We used GPAW with PBEsol to calculate the maximum atomic spin moment, density of states near the Fermi level and work function of 8 films that contain manganese. The table shows the values. Before these calculations, the structures were relaxed with PBE.

| crystal | crystal structure | film | max. spin moment of an atom (μB) | DOS within 0.2 eV of the Fermi level (states/eV per atom) | work function (eV) |
|---|---|---|---|---|---|
| NbMnAs2(10-10) | – | 9 Å, As at the surface | 3.27 | 0.76 | 4.83 |
| Nb3Mn3As4P2(10-10) | – | 9 Å, P at the surface | 3.22 | 0.75 | 4.79 |
| MnSb(10-10) | NiAs type | 7.1 Å | 3.38 | 0.60 | 4.70 |
| Mn3Bi2P(10-10) | – | 11 Å, P at the surface | 3.55 | 0.51 | 4.65 |
| Nb3Mn3Sn2As4(10-10) | – | 9 Å, Sn at the surface | 3.23 | 0.86 | 4.58 |
| Mn2CdO3(110) | – | 9 Å, Cd at the surface | 3.93 | 0.56 | 4.48 |
| MnBi(10-10) | – | 11 Å, Bi at the surface | 3.59 | 0.52 | 4.31 |
| MnO(110) | – | 9 Å, Mn at the surface | 4.23 | 0.58 | 3.56 |

The work function tends to be smaller in crystals whose maximum atomic spin moment is larger. MnSb(10-10) and Nb3Mn3Sn2As4(10-10) go against this tendency. The maximum atomic spin moment of MnSb(10-10) is larger (3.38 μB against 3.23 μB), yet its work function is larger (4.70 eV against 4.58 eV). Of all entries, NbMnAs2(10-10) has the largest work function (4.83 eV). MnO(110) has the smallest (3.56 eV). Averaged over the 3 crystals that contain niobium, the work function is 4.73 eV. The other crystals average 4.34 eV.